### Density of states near the Fermi level and Fermi velocity for a set of crystals of space group Cmmm

The density of states near the Fermi level and Fermi velocity in the following table are calculated values. They were obtained with WC in GPAW 26.7.0 for 10 crystals of space group Cmmm. Note the two steps: the structures were relaxed with PBEsol, and the properties were calculated afterwards with a different method. The mean atomic mass in the table is not a result of the calculations. It follows directly from the chemical formula.

```json
[
  {"crystal": "HfTa3", "mean atomic mass (u)": 180.33, "DOS within 0.2 eV of the Fermi level (states/eV per atom)": 1.5, "mean Fermi velocity (×10⁵ m/s)": 3.805},
  {"crystal": "Cr3Ge", "mean atomic mass (u)": 57.15, "DOS within 0.2 eV of the Fermi level (states/eV per atom)": 0.9, "mean Fermi velocity (×10⁵ m/s)": 3.140},
  {"crystal": "TiW3", "mean atomic mass (u)": 149.85, "DOS within 0.2 eV of the Fermi level (states/eV per atom)": 0.8, "mean Fermi velocity (×10⁵ m/s)": 4.728},
  {"crystal": "TiNbAl2", "mean atomic mass (u)": 48.68, "DOS within 0.2 eV of the Fermi level (states/eV per atom)": 0.6, "mean Fermi velocity (×10⁵ m/s)": 4.235},
  {"crystal": "TiTaAl2", "mean atomic mass (u)": 70.70, "DOS within 0.2 eV of the Fermi level (states/eV per atom)": 0.6, "mean Fermi velocity (×10⁵ m/s)": 4.410},
  {"crystal": "AgW3", "mean atomic mass (u)": 164.85, "DOS within 0.2 eV of the Fermi level (states/eV per atom)": 0.6, "mean Fermi velocity (×10⁵ m/s)": 5.441},
  {"crystal": "TiAl2W", "mean atomic mass (u)": 71.42, "DOS within 0.2 eV of the Fermi level (states/eV per atom)": 0.5, "mean Fermi velocity (×10⁵ m/s)": 4.202},
  {"crystal": "NbMo3", "mean atomic mass (u)": 95.19, "DOS within 0.2 eV of the Fermi level (states/eV per atom)": 0.5, "mean Fermi velocity (×10⁵ m/s)": 7.163},
  {"crystal": "W3Mo", "mean atomic mass (u)": 161.87, "DOS within 0.2 eV of the Fermi level (states/eV per atom)": 0.5, "mean Fermi velocity (×10⁵ m/s)": 7.492},
  {"crystal": "NbW3", "mean atomic mass (u)": 161.11, "DOS within 0.2 eV of the Fermi level (states/eV per atom)": 0.4, "mean Fermi velocity (×10⁵ m/s)": 7.541}
]
```

The Fermi velocity ranges from 3.140 ×10⁵ m/s for Cr3Ge to 7.541 ×10⁵ m/s for NbW3. On the whole, the density of states near the Fermi level falls as the Fermi velocity rises: where the Fermi velocity is higher, the density of states near the Fermi level is mostly lower. TiW3 and TiAl2W go against this tendency. The Fermi velocity is 4.728 ×10⁵ m/s for TiW3 and 4.202 ×10⁵ m/s for TiAl2W, so it is higher for TiW3, but the density of states near the Fermi level of TiW3 is higher: 0.8 states/eV per atom compared with 0.5 states/eV per atom. On average, the Fermi velocity is 6.313 ×10⁵ m/s for the 3 crystals that contain niobium. For the remaining crystals it is 4.745 ×10⁵ m/s.